**Progress table: formation energy and mean nearest-neighbour distance of crystals that contain carbon**

This report covers 13 crystals that contain carbon. For each of them I calculated the formation energy and mean nearest-neighbour distance with PET-OMat-S in UPET, and the table gives the values.

| crystal | structure | formation energy (eV/atom) | mean nearest-neighbour distance (Å) |
|---|---|---|---|
| Ge2SnPb2C | P3m1 | 0.701 | 2.5561 |
| Ta2SeC | Imm2 | −0.311 | 2.3753 |
| Ti4ZnPbC2 | P-6m2 | −0.586 | 2.3397 |
| Ti4Ta2CN | P-3m1 | −0.683 | 2.3213 |
| Zr3CN2 | P2_1/m | −1.559 | 2.2973 |
| Hf6CN5 | C2/m | −1.703 | 2.2582 |
| Ga3Ni9C | P4/mmm | −0.231 | 2.2484 |
| TiTa2Nb3C6 | Pm | −0.646 | 2.2131 |
| WC | Cmcm | 0.347 | 2.1421 |
| Cr4AlGeC2 | P-6m2 | −0.164 | 2.1364 |
| VWCN | I-4m2 | −0.320 | 2.1018 |
| TaNb2Cr3C6 | P-6 | 0.132 | 1.9823 |
| Al5C3N | P6_3mc | −0.387 | 1.9351 |

The formation energy ranges from −1.703 eV/atom for Hf6CN5 to 0.701 eV/atom for Ge2SnPb2C. As far as these results go, there is no clear link between formation energy and mean nearest-neighbour distance. The 5 crystals that contain nitrogen have a mean formation energy of −0.930 eV/atom, while the others average −0.095 eV/atom.

These results do not establish that all of the crystals can be made. Some of them exist so far only on paper.